The defect formation energy and density of states near the Fermi level of 11 point defects in crystals that contain titanium are listed in the table below. All values were calculated at the PBEsol level with VASP.

| crystal | crystal structure | defect | defect formation energy (eV) | DOS within 0.4 eV of the Fermi level (states/eV per atom) |
|---|---|---|---|---|
| TiNbAl6 | C2/m | H interstitial, cell of 25 atoms | 0.20 | 0.264 |
| Ti2CN | Amm2 | C vacancy (site 2 of 3), cell of 23 atoms | 0.77 | 0.317 |
| Zr3TiN4 | Pm-3m | Ti-on-Zr antisite, cell of 32 atoms | 0.26 | 0.381 |
| TiGa3 | I4/mmm | Ti-on-Ga antisite (site 2 of 2), cell of 36 atoms | −0.43 | 0.408 |
| Ti3Pd3Pt2Si8 | Pm | Si vacancy (next to 3 Pd, 2 Pt, 5 Si and 3 Ti), cell of 31 atoms | 0.95 | 0.505 |
| Ti2SnC | P6_3/mmc | Sn vacancy, +1.6% biaxial strain in the (0001) plane, cell of 31 atoms | 2.14 | 0.544 |
| Ti8C5 | R-3m | Ti vacancy (4-fold site), cell of 25 atoms | 6.39 | 0.603 |
| Ti5Si3 | P6_3/mcm | Ti-on-Si antisite, cell of 32 atoms | 4.62 | 0.808 |
| Ti | P6/mmm | H interstitial, cell of 37 atoms | −0.61 | 1.109 |
| TiW | CsCl type | W-on-Ti antisite, cell of 32 atoms | −0.74 | 1.356 |
| Ti3Sn | Cu3Au type | Ti vacancy, cell of 31 atoms | 1.19 | 1.460 |

When the density of states near the Fermi level is compared with the defect formation energy, no clear pattern emerges.

The defects are considered in the neutral state, with energies given for exchange of atoms with the pure elements.